## Volume per atom, band gap and density of crystals that contain chlorine

In the table below, 8 crystals that contain chlorine are listed together with their volume per atom, band gap and density, which were calculated with PW91 using VASP.

```
crystal,volume per atom (Å³),band gap (eV),density (g/cm³)
Li5BrCl4 (I4/mmm),17.8,5.647,2.387
CaCl2 (fluorite),25.5,4.879,2.412
K2YAuCl6 (Fm-3m),30.6,2.059,3.125
Cs2PbCl6 (Fm-3m),35.1,1.418,3.600
Cs4PbCl6 (R-3c),39.8,4.261,3.605
YAg2AuCl6 (Fm-3m),29.2,0.000,4.067
CuCl (zinc blende),19.9,0.553,4.129
Cd2AsCl (P3m1),30.8,0.000,4.515
```

For most entries, a larger band gap is accompanied by a lower density. This does not hold for Cs4PbCl6 and K2YAuCl6. The band gap of Cs4PbCl6 is larger (4.261 eV against 2.059 eV), but its density is higher (3.605 g/cm³ against 3.125 g/cm³). It is usual for band gaps obtained with PW91 to be smaller than those measured. The densities obtained with PW91 are usually slightly too low, since this method usually gives volumes slightly larger than measured.